# Crystals of two elements, calculated Fermi velocity, mean nearest-neighbour distance and density of states near the Fermi level

Calculated Fermi velocity, mean nearest-neighbour distance and density of states near the Fermi level of 12 crystals of two elements (HISS, the unnamed code). The formula alone gives the mean atomic mass. It is not a calculated result.

| crystal | mean Fermi velocity (×10⁵ m/s) | mean atomic mass (u) | mean nearest-neighbour distance (Å) | DOS within 0.2 eV of the Fermi level (states/eV per atom) |
|---|---|---|---|---|
| V2W (I4/mmm) | 5.17 | 95.24 | 2.603 | 0.9 |
| Pt2Rh (I4/mmm) | 5.72 | 164.36 | 2.695 | 0.9 |
| AgPt3 (I4/mmm) | 4.07 | 173.28 | 2.772 | 0.8 |
| CuRh2 (I4/mmm) | 4.74 | 89.79 | 2.614 | 0.8 |
| AuPt2 (I4/mmm) | 5.67 | 195.71 | 2.776 | 0.7 |
| CuPt2 (I4/mmm) | 6.41 | 151.24 | 2.662 | 0.6 |
| AgPt2 (I4/mmm) | 6.41 | 166.01 | 2.745 | 0.6 |
| Cu2Ir (CdI2 type) | 5.41 | 106.44 | 2.576 | 0.5 |
| Pt3W (I4/mmm) | 6.02 | 192.27 | 2.731 | 0.5 |
| Cu2Rh (CdI2 type) | 9.35 | 76.67 | 2.569 | 0.3 |
| Cu3Ag (I4/mmm) | 14.66 | 74.63 | 2.669 | 0.2 |
| CuPd (CsCl type) | 11.11 | 84.98 | 2.599 | 0.2 |

Of all entries, AuPt2 has the largest mean nearest-neighbour distance and Cu2Rh the smallest mean nearest-neighbour distance, at 2.776 Å and 2.569 Å. Mean nearest-neighbour distance and mean atomic mass tend to rise together. Cu3Ag is an exception: its mean nearest-neighbour distance is larger than that of Cu2Ir (2.669 Å against 2.576 Å), yet its mean atomic mass is lower (74.63 u against 106.44 u). In the series CuPt2 2.662 Å, AgPt2 2.745 Å, AuPt2 2.776 Å, one element moves down its group and the mean nearest-neighbour distance rises at each step. For CuPt2 the mean nearest-neighbour distance is 2.662 Å and the mean atomic mass 151.24 u, for Cu3Ag they are 2.669 Å and 74.63 u. Similar mean nearest-neighbour distance, clearly different mean atomic mass.